Crystals that contain zinc, with elastic constant C33, Young's modulus and density of states near the Fermi level

We calculated the elastic constant C33, Young's modulus and density of states near the Fermi level of 13 crystals that contain zinc with PBE, using the unnamed code. The table collects the results.

```json
[
  {"crystal": "ZnNiSe2 (R-3m)", "C33 (GPa)": 119.22, "Young's modulus (GPa)": 81.50, "DOS within 0.2 eV of the Fermi level (states/eV per atom)": 0.63},
  {"crystal": "Y2ZnPt (P4/mmm)", "C33 (GPa)": 108.52, "Young's modulus (GPa)": 94.47, "DOS within 0.2 eV of the Fermi level (states/eV per atom)": 0.60},
  {"crystal": "LiZnFe2As2 (P4mm)", "C33 (GPa)": 179.37, "Young's modulus (GPa)": 130.51, "DOS within 0.2 eV of the Fermi level (states/eV per atom)": 0.54},
  {"crystal": "ZnCuS2 (P3m1)", "C33 (GPa)": 129.64, "Young's modulus (GPa)": 69.49, "DOS within 0.2 eV of the Fermi level (states/eV per atom)": 0.52},
  {"crystal": "Na2Zn (I4/mcm)", "C33 (GPa)": 23.87, "Young's modulus (GPa)": 18.62, "DOS within 0.2 eV of the Fermi level (states/eV per atom)": 0.43},
  {"crystal": "Mg6Zn2BN (P4/mmm)", "C33 (GPa)": 116.74, "Young's modulus (GPa)": 78.36, "DOS within 0.2 eV of the Fermi level (states/eV per atom)": 0.42},
  {"crystal": "ZnSnPF (P4/mmm)", "C33 (GPa)": 180.99, "Young's modulus (GPa)": 49.75, "DOS within 0.2 eV of the Fermi level (states/eV per atom)": 0.38},
  {"crystal": "MgZnTe2 (P4/mmm)", "C33 (GPa)": 80.26, "Young's modulus (GPa)": 55.36, "DOS within 0.2 eV of the Fermi level (states/eV per atom)": 0.36},
  {"crystal": "ZnAgPt2 (P4/mmm)", "C33 (GPa)": 188.23, "Young's modulus (GPa)": 136.06, "DOS within 0.2 eV of the Fermi level (states/eV per atom)": 0.34},
  {"crystal": "Li2MgZnAg4 (R-3m)", "C33 (GPa)": 109.80, "Young's modulus (GPa)": 48.79, "DOS within 0.2 eV of the Fermi level (states/eV per atom)": 0.30},
  {"crystal": "LiZnCu2 (P4/mmm)", "C33 (GPa)": 105.98, "Young's modulus (GPa)": 91.67, "DOS within 0.2 eV of the Fermi level (states/eV per atom)": 0.29},
  {"crystal": "ZnGaCu2 (P4/mmm)", "C33 (GPa)": 112.27, "Young's modulus (GPa)": 73.36, "DOS within 0.2 eV of the Fermi level (states/eV per atom)": 0.25},
  {"crystal": "Zn2PbSe2S (P-3m1)", "C33 (GPa)": 113.01, "Young's modulus (GPa)": 65.70, "DOS within 0.2 eV of the Fermi level (states/eV per atom)": 0.06}
]
```

The density of states near the Fermi level ranges from 0.06 states/eV per atom for Zn2PbSe2S up to 0.63 states/eV per atom for ZnNiSe2. Knowing the Young's modulus of a crystal in this table tells us little about its density of states near the Fermi level.